Values of density of states near the Fermi level and mean nearest-neighbour distance for 7 crystals of space group P6_3/mmc. They were calculated in VASP 6.6.1 with PBE+D3(BJ).

| crystal | DOS within 0.2 eV of the Fermi level (states/eV per atom) | mean nearest-neighbour distance (Å) |
|---|---|---|
| IrS2 | 0.80 | 2.3971 |
| RhSe2 | 0.74 | 2.5045 |
| TaS2 | 0.75 | 2.4671 |
| PtS2 | 0.59 | 2.4396 |
| Ag | 0.27 | 2.8663 |
| NbS2 | 0.86 | 2.4654 |
| HgBiO2 | 0.57 | 2.3028 |

The largest mean nearest-neighbour distance is that of Ag, at 2.8663 Å. The smallest mean nearest-neighbour distance is that of HgBiO2, at 2.3028 Å. The mean nearest-neighbour distance does not follow the density of states near the Fermi level in any clear way in these data.